Below are 13 crystals that contain oxygen. Their maximum atomic spin moments come from calculations with r2SCAN0 in VASP. The relaxation of the structures was done beforehand, with r2SCAN. The mean atomic mass follows from the formula alone. It is not a result of the calculations.

| crystal | mean atomic mass (u) | max. spin moment of an atom (μB) |
|---|---|---|
| TaFePb2O6 (Fm-3m) | 75 | 4.315 |
| La2AlFeO6 (C2/m) | 46 | 4.263 |
| NiSnO3 (R-3) | 45 | 1.780 |
| MnSnO3 (R-3) | 44 | 4.615 |
| Mn2CdO4 (I4_1/a) | 41 | 3.834 |
| VSnO4 (Pnc2) | 39 | 1.019 |
| CaMgNi4O8 (I-4) | 31 | 1.029 |
| MgNi2O4 (I4_1/a) | 29 | 0.998 |
| VFeO4 (Cmcm) | 28 | 4.312 |
| MgMn2O4 (I4_1/a) | 28 | 3.807 |
| NaV2O5 (Cmcm) | 26 | 0.670 |
| NaV2O5 (Pmmn) | 26 | 0.669 |
| Na2VO3 (Cmc2_1) | 24 | 1.006 |

Crystals with a higher mean atomic mass mostly have a larger maximum atomic spin moment as well. This is a trend, not a strict rule. Compare NiSnO3 with VFeO4. The mean atomic mass is higher for NiSnO3 (45 u) than for VFeO4 (28 u). But the maximum atomic spin moment of NiSnO3 (1.780 μB) is smaller than that of VFeO4 (4.312 μB).

One more exception is VSnO4 compared with MgMn2O4. Its mean atomic mass is higher, 39 u against 28 u. Its maximum atomic spin moment is smaller, 1.019 μB against 3.807 μB. The maximum atomic spin moment is largest for MnSnO3, at 4.615 μB. It is smallest for NaV2O5 (Pmmn), at 0.669 μB. 3 crystals in the table contain iron. Their mean maximum atomic spin moment is 4.297 μB. The other crystals have a mean maximum atomic spin moment of 1.943 μB.

Calculations of this kind do not tell us if each crystal can be made. Some of these crystals are only known on paper.